Results for crystals of space group R3m that contain nitrogen: density, formation energy and mean nearest-neighbour distance

For 15 crystals of space group R3m that contain nitrogen, the table lists density, formation energy and mean nearest-neighbour distance. These are calculated values, obtained with PET-OMat-S in UPET. The mean atomic masses come straight from the chemical formulae rather than from the calculations.

| crystal | density (g/cm³) | mean atomic mass (u) | formation energy (eV/atom) | mean nearest-neighbour distance (Å) |
|---|---|---|---|---|
| AlBPN | 3.0 | 21 | −0.78 | 1.7780 |
| AlB4P4N | 3.0 | 21 | −0.56 | 1.8880 |
| TiCrCN | 5.6 | 31 | −0.75 | 2.0646 |
| Sc2AlGa2N5 | 5.3 | 33 | −1.00 | 2.1496 |
| Al3Ga4N7 | 4.8 | 33 | −0.91 | 1.9271 |
| ZrTi3MoN5 | 6.5 | 40 | −1.45 | 2.1521 |
| HfTi4V2N7 | 7.0 | 41 | −1.55 | 2.1182 |
| HfTi3CN3 | 7.6 | 47 | −1.56 | 2.1629 |
| La2ScAlN4 | 6.0 | 51 | −1.20 | 2.3710 |
| HfGe2N4 | 7.8 | 54 | −0.42 | 1.9927 |
| Ga2AsN | 5.5 | 57 | −0.09 | 2.1374 |
| GaAgBrN | 6.3 | 68 | −0.19 | 2.1938 |
| In4AsP2N | 5.2 | 76 | −0.03 | 2.4499 |
| Ga4InSb3N2 | 5.7 | 79 | 0.15 | 2.2866 |
| Hf2CN | 10.4 | 96 | −1.01 | 2.1399 |

There is a general tendency for the mean nearest-neighbour distance to be larger where the mean atomic mass is higher. Hf2CN has a higher mean atomic mass than La2ScAlN4 (96 u against 51 u), but its mean nearest-neighbour distance, 2.1399 Å, is smaller than that of La2ScAlN4, 2.3710 Å. The same happens with HfGe2N4 and Sc2AlGa2N5. HfGe2N4 has the higher mean atomic mass, at 54 u compared with 33 u, and yet its mean nearest-neighbour distance is smaller, at 1.9927 Å compared with 2.1496 Å for Sc2AlGa2N5.